Table of surface energy relative to the bulk and H2, ionisation energy and band gap for films with (110) faces

In the following table, 12 films with (110) faces are compared by their surface energy relative to the bulk and H2, ionisation energy and band gap, as calculated with PBE in GPAW 26.7.0.

```
crystal	crystal structure	film	surface energy against bulk and H2 (J/m²)	ionisation energy (eV)	band gap (eV)
Si(110)	diamond	15.5 Å, H-capped	0.1	4.7	0.9
Ge(110)	Ia-3	7.5 Å, H-capped	0.4	4.5	0.5
Ge5Sn(110)	C2/m	7.9 Å, H-capped	0.4	4.8	1.3
GeSn(110)	zinc blende	8.8 Å, H-capped	0.4	4.5	0.6
SiSn(110)	zinc blende	4.3 Å, H-capped	0.3	5.0	1.9
SiGe(110)	zinc blende	9.9 Å, H-capped	0.2	4.6	1.1
SiC(110)	zinc blende	7.7 Å, H-capped	-0.1	5.1	2.1
SiGe2Sn(110)	I-42d	6.3 Å, H-capped	0.3	4.7	1.2
SnC(110)	zinc blende	5.4 Å, H-capped	-0.2	4.7	2.4
Si2Sn(110)	Imma	5.8 Å, H-capped	0.2	5.2	2.1
C(110)	diamond	16.4 Å, H-capped	-0.8	3.0	2.0
Sn(110)	diamond	7.0 Å, H-capped	0.5	4.7	0.7
```

A larger band gap tends to go with a lower surface energy relative to the bulk and H2, although the relation is not strict. Compared with Si(110), SiSn(110) has a larger band gap (1.9 eV versus 0.9 eV) but a higher surface energy relative to the bulk and H2 (0.3 J/m² versus 0.1 J/m²), contrary to the general pattern. A further exception is Ge5Sn(110), whose band gap of 1.3 eV is larger than the 1.1 eV of SiGe(110), yet whose surface energy relative to the bulk and H2 of 0.4 J/m² is higher than that of SiGe(110) (0.2 J/m²). Among these crystals, Sn(110) shows the highest surface energy relative to the bulk and H2 (0.5 J/m²), while C(110) shows the lowest (-0.8 J/m²). The 3 crystals that contain carbon have a mean surface energy relative to the bulk and H2 of -0.4 J/m², compared with 0.3 J/m² for the rest.